Calculations with SevenNet-0+D3(BJ) in SevenNet give the longitudinal speed of sound, Poisson's ratio and minimum optical phonon frequency for each of the 17 crystals that contain potassium in the table.

```
crystal     structure  longitudinal speed of sound (km/s)  Poisson's ratio  min. optical phonon at Γ (cm⁻¹)
KLiBi2O6           R3                                4.69           0.2670                              125
RbKMnF4          I4mm                                4.31           0.2928                               77
KLiTa2O6         Pmm2                                6.45           0.2862                               73
Rb2K3Cl5         C2/m                                3.62           0.3024                               65
K2BaMgP2O8      P-3m1                                6.05           0.2661                               61
KLaTi2O6         Amm2                                6.84           0.2968                               53
K2GePbO4           C2                                3.31           0.3239                               53
RbKS           P4/nmm                                3.52           0.2807                               51
KNa4LiSb2        R-3m                                3.39           0.3151                               47
KScSn2O6         Amm2                                6.16           0.2968                               38
KNa4AgSb2        R-3m                                2.84           0.3911                               36
KLaSn2O6       P4/mmm                                6.23           0.2750                               34
KLaSn2O6         Amm2                                6.23           0.2741                               32
KNa4AuSb2        R-3m                                2.66           0.3812                               29
K2PdF6          Fm-3m                                3.39           0.3261                               24
K3NaTe2O8       P-3m1                                3.70           0.3207                              -40
KLaZr2O6       P4/mmm                                7.13           0.2928                              -77
```

There is a general trend in the table. When the Poisson's ratio is higher, the longitudinal speed of sound is in most cases lower. An exception can be seen in KLaTi2O6 and KLiBi2O6. With a Poisson's ratio of 0.2968 against 0.2670, KLaTi2O6 has the higher Poisson's ratio, and still its longitudinal speed of sound is higher: 6.84 km/s against 4.69 km/s for KLiBi2O6. With 0.3911, the Poisson's ratio of KNa4AgSb2 is the highest in the table. The Poisson's ratio of K2BaMgP2O8, 0.2661, is the lowest. Any negative frequency in this table is an imaginary frequency. It indicates that this form of the structure is not stable.